**Maximum gap near the Fermi level and distance to the site's neighbours in a set of point defects in crystals that contain zinc**

In the following table I have gathered the maximum gap near the Fermi level and distance to the site's neighbours of 20 point defects in crystals that contain zinc, which were obtained from PBEsol calculations carried out in GPAW 26.7.0.

```
crystal    crystal structure                                             defect  max. gap near the Fermi level (eV)  mean distance to neighbours (Å)
ZnSiO3                   R32                                             25% Al                               3.463                             1.93
MgZnGe2O6                 R3                         Sb-doped, cell of 40 atoms                               2.425                             2.05
Na6ZnSe4              P6_3mc                          S-doped, cell of 44 atoms                               1.675                             2.35
K6ZnS4                P6_3mc                                           12.5% As                               1.253                             2.47
Zn2SeS                  P3m1                                           16.7% Al                               1.081                             2.37
ZnSiN2                  P3m1  25% In, −0.75% biaxial strain in the (0001) plane                               0.960                             2.09
MgZnSnO4                Imma                         Ta-doped, cell of 28 atoms                               0.926                             1.87
Cu2ZnSnS4                I-4                                             25% Cl                               0.894                             2.59
ZnCdTe2                  R3m                         Ag-doped, cell of 28 atoms                               0.810                             2.73
ZnS                   P6_3mc                                           16.7% Cl                               0.800                             2.62
K4ZnAsP                  R3m                         Li-doped, cell of 28 atoms                               0.776                             2.36
ZnBi2Se4                   –                                    6.25% As, sheet                               0.655                             2.60
Zn8SeS7                 P3m1                                           14.3% Cl                               0.623                             2.62
ZnCdSe2                 P3m1                                           5.56% Cl                               0.601                             2.68
ZnCd3Se4                P3m1                                           8.33% Al                               0.552                             2.44
Zn3Te2S                 P3m1                                           16.7% Sb                               0.536                             2.57
Zn6TeSeS4               P3m1                         Au-doped, cell of 36 atoms                               0.399                             2.55
CdZnS2                Cmc2_1    25% Sb, −2% biaxial strain in the (10-10) plane                               0.368                             2.74
ZnTe                  P6_422                                           8.33% Bi                               0.286                             2.67
Zn2CdTeS2               P3m1                         Sb-doped, cell of 36 atoms                               0.269                             2.62
```

The maximum gap near the Fermi level and the distance to the site's neighbours appear to be inversely linked, since a larger maximum gap near the Fermi level generally comes with a smaller distance to the site's neighbours in this set. When Ag-doped ZnCdTe2 and Au-doped Zn6TeSeS4 are compared, the tendency is reversed: Ag-doped ZnCdTe2 has the larger maximum gap near the Fermi level, 0.810 eV against 0.399 eV, yet its distance to the site's neighbours is larger, 2.73 Å against 2.55 Å. Among the 3 crystals that contain oxygen, the distance to the site's neighbours averages 1.95 Å, whereas the other crystals average 2.53 Å. Of all the crystals in the table, CdZnS2 with 25% Sb has the largest distance to the site's neighbours at 2.74 Å, while Ta-doped MgZnSnO4 has the smallest distance to the site's neighbours at 1.87 Å.